## Gap between filled and empty levels, outward shift of the neighbours and maximum shift of a host atom for point defects in crystals that contain oxygen

Calculations with r2SCAN in VASP gave the gap between filled and empty levels, outward shift of the neighbours and maximum shift of a host atom shown here. The table contains 10 point defects in crystals that contain oxygen.

```
crystal,crystal structure,defect,gap between filled and empty levels (eV),mean outward shift of neighbours (Å),max. shift of a host atom (Å)
Ba2ZrSnO6,Fm-3m,"Sn-on-Zr antisite, cell of 40 atoms",3.6,0.0,0.0
Zn4GeSnO8,F-43m,"Sn-on-Zn antisite, cell of 28 atoms",0.0,0.0,0.1
Sc2AsPO8,I-4m2,"O vacancy (next to 1 P), cell of 35 atoms",2.9,-0.2,0.2
Ga2O3,Ia-3,"Ga vacancy (site 2 of 2), cell of 39 atoms",0.0,0.2,0.2
MgZn2O3,R3,"O vacancy (site 1 of 4), cell of 23 atoms",2.0,-0.1,0.2
MgAlInO4,Imma,"Al-on-In antisite, cell of 28 atoms",3.5,-0.2,0.2
Hf2SiSnO8,Cmm2,"Si-on-Hf antisite (site 1 of 2), cell of 24 atoms",2.9,-0.2,0.3
Sr2PdO3,Immm,"O vacancy (next to 2 Pd), cell of 29 atoms",0.6,-0.3,0.3
BAsO4,I-4,"As-on-B antisite, cell of 30 atoms",3.3,0.3,0.8
PbHBrO,Pnma,"Pb vacancy, cell of 31 atoms",0.6,0.2,1.0
```

Knowing the outward shift of the neighbours of a crystal here gives no clear hint about its gap between filled and empty levels.